This table holds calculated values, not measured ones: the density of states near the Fermi level and mean nearest-neighbour distance of 6 sheets that contain sulfur, obtained with PBE+rVV10L in VASP 6.6.1.

| crystal | form | DOS within 0.2 eV of the Fermi level (states/eV per atom) | mean nearest-neighbour distance (Å) |
|---|---|---|---|
| ZrTiWS6 | single layer | 0.57 | 2.45 |
| ZrTiTaS6 | single layer | 0.43 | 2.47 |
| TaS2 | single layer | 0.75 | 2.48 |
| ReTeS | 2 layers | 0.84 | 2.51 |
| ZrTiMoS6 | single layer | 0.51 | 2.45 |
| Ta2SiS2 | single layer | 0.35 | 2.51 |

I find the highest density of states near the Fermi level for ReTeS, 0.84 states/eV per atom, and the lowest for Ta2SiS2, 0.35 states/eV per atom. Knowing the mean nearest-neighbour distance of a crystal in this table tells me little about its density of states near the Fermi level.